# Calculated density and volume per atom for crystals that contain indium

Collected here are 10 crystals that contain indium together with their density and volume per atom, as calculated in CP2K 2026.2 with PBE+D4. Only the mean atomic mass is not a calculated result. It is obtained from the formula.

```
crystal           mean atomic mass (u)  density (g/cm³)  volume per atom (Å³)
InAuTe2 (P-6m2)                  141.7            6.880                34.214
GaInSb2 (P-4m2)                  107.0            5.555                31.989
InAlSb2 (I-42d)                   96.3            4.997                32.011
In6As5P (Pm)                      91.2            5.348                28.320
GaInSbP (Pm)                      84.3            5.147                27.202
GaIn6As5N2 (R3m)                  82.9            5.738                24.004
Ga3InAs4 (Pmm2)                   78.0            5.325                24.311
In2B5Sb5P2 (Cm)                   68.2            5.998                18.874
GaInP2 (P-4m2)                    61.6            4.479                22.844
K4LiInF8 (C2/m)                   30.7            2.985                17.091
```

The volume per atom ranges from 17.091 Å³ for K4LiInF8 up to 34.214 Å³ for InAuTe2. The mean atomic mass and the volume per atom largely go together: a higher mean atomic mass usually comes with a larger volume per atom. GaInSb2 and InAlSb2 provide a counterexample. The mean atomic mass of GaInSb2 is higher (107.0 u against 96.3 u), but the volume per atom of GaInSb2 is smaller (31.989 Å³ against 32.011 Å³).